# Calculated volumes per atom of crystals that contain tellurium

For 12 crystals that contain tellurium, the volumes per atom were calculated with revPBE+D3(BJ) using VASP, and the results are collected in the following table. The mean atomic mass given in the table is not a calculated result but follows directly from the chemical formula.

| crystal | structure | mean atomic mass (u) | volume per atom (Å³) |
|---|---|---|---|
| Al2TeSe | R3m | 65.13 | 26.68 |
| Ga2TeSe | P-3m1 | 86.50 | 26.55 |
| Ga2TeSe | R3m | 86.50 | 26.52 |
| ZnCdTeSe | R3m | 96.09 | 27.98 |
| Sb2TeSe2 | R-3m | 105.81 | 27.05 |
| ZnHgTeS | R3m | 106.41 | 26.61 |
| In2TeSe | R3m | 109.05 | 31.62 |
| Sb4Te5S | P-1 | 115.71 | 29.38 |
| Sb8Te10SeS | P-1 | 118.06 | 29.64 |
| Sb4Te5Se | P-1 | 120.40 | 29.89 |
| InTe | rock salt | 121.21 | 29.09 |
| Bi2TeSe | P3m1 | 156.13 | 30.53 |

Sorting the crystals by mean atomic mass reveals a general tendency for the volume per atom to be larger where the mean atomic mass is higher. Comparing InTe with In2TeSe shows a departure from the tendency: InTe has the higher mean atomic mass (121.21 u versus 109.05 u) but the smaller volume per atom (29.09 Å³ versus 31.62 Å³). For Al2TeSe 26.68 Å³, Ga2TeSe (R3m) 26.52 Å³, In2TeSe 31.62 Å³, the steps down the group of the varying element do not shift the volume per atom in a single direction. The volume per atom ranges from 26.52 Å³ for Ga2TeSe (R3m) to 31.62 Å³ for In2TeSe.